Listed below are 16 crystals that contain copper together with their volume per atom, density of states near the Fermi level and density, as calculated in VASP 6.6.1 at the PBE level. Unlike the other columns, the mean atomic mass is fixed by the formula and was not computed.

| crystal | structure | volume per atom (Å³) | DOS within 0.2 eV of the Fermi level (states/eV per atom) | mean atomic mass (u) | density (g/cm³) |
|---|---|---|---|---|---|
| NaAlCuS3 | Imm2 | 18.2 | 0.30 | 34.95 | 3.2 |
| CuSi2P3 | P3m1 | 18.3 | 0.35 | 35.44 | 3.2 |
| Al4NiCu3 | R3 | 13.4 | 0.26 | 44.66 | 5.5 |
| Al3FeNi3Cu | P4mm | 11.8 | 0.52 | 47.05 | 6.6 |
| MgCu2 | I4/mmm | 14.4 | 0.32 | 50.47 | 5.8 |
| Cu3Si | Cu3Au type | 12.1 | 0.30 | 54.68 | 7.5 |
| Al3Cu3Ru2 | P-6m2 | 14.6 | 0.45 | 59.22 | 6.7 |
| NiCu4 | C2/m | 11.7 | 0.47 | 62.58 | 8.9 |
| GaCuBSe4 | I-4 | 21.0 | 0.45 | 65.71 | 5.2 |
| CoCu3Ag | Imm2 | 13.0 | 0.90 | 71.49 | 9.1 |
| ZnCuPb2O4 | P4/mmm | 16.5 | 0.11 | 75.92 | 7.6 |
| HfAlCu2 | P4mm | 15.2 | 0.51 | 83.14 | 9.1 |
| CoCuSn2 | Pnnm | 18.1 | 0.61 | 89.97 | 8.3 |
| La2CuAgGe4 | P-4m2 | 22.7 | 0.78 | 92.47 | 6.8 |
| Cu3Ag3Sn2 | Amm2 | 17.2 | 0.30 | 93.96 | 9.1 |
| InCuPt2 | P4/mmm | 15.9 | 0.27 | 142.13 | 14.9 |

As a general trend, a crystal with a higher density tends to have a higher mean atomic mass too. The trend does not hold for NiCu4 and La2CuAgGe4. Although the density of NiCu4 is higher (8.9 g/cm³ against 6.8 g/cm³), its mean atomic mass of 62.58 u is lower than the 92.47 u of La2CuAgGe4. Density is mean atomic mass divided by volume per atom. For La2CuAgGe4 the volume per atom is 22.7 Å³, larger than the 11.7 Å³ of NiCu4, and this is why La2CuAgGe4 ends up less dense even with the heavier atoms.

These results do not tell us which of the crystals can be made. Some of them exist only on paper.